The following values of maximum atomic spin moment and gap between filled and empty levels were obtained by calculation for 8 point defects in crystals that contain rubidium. All calculations used r2SCAN as implemented in the unnamed plane-wave code. Before these calculations, the structures were relaxed with PBEsol, which is not the method used here.

```
crystal,crystal structure,defect,max. spin moment of an atom (μB),gap between filled and empty levels (eV)
RbBF4,Cmcm,"F vacancy (site 2 of 2), cell of 35 atoms",0.13,2.34
RbKAl2F8,Cmmm,"Ge-doped, cell of 24 atoms",0.24,0.78
Cs3RbI2Br2,R-3m,"Br vacancy, cell of 31 atoms",0.02,0.43
CsRb3H4,Pm-3m,"H interstitial, cell of 33 atoms",0.02,0.43
RbKAs2F12,P-1,"Si-doped, cell of 32 atoms",0.16,0.25
Cs3Rb3IBr2Cl3,Cmm2,"Cs vacancy (next to 2 Br, 4 Cl, 4 Cs, 2 I and 2 Rb), cell of 35 atoms",0.18,0.00
RbKAlAgF6,F-43m,"K vacancy, cell of 39 atoms",0.18,0.00
RbLaS2,R-3m,"Rb vacancy, cell of 27 atoms",0.08,0.00
```

The maximum atomic spin moment does not follow the gap between filled and empty levels in any evident way here.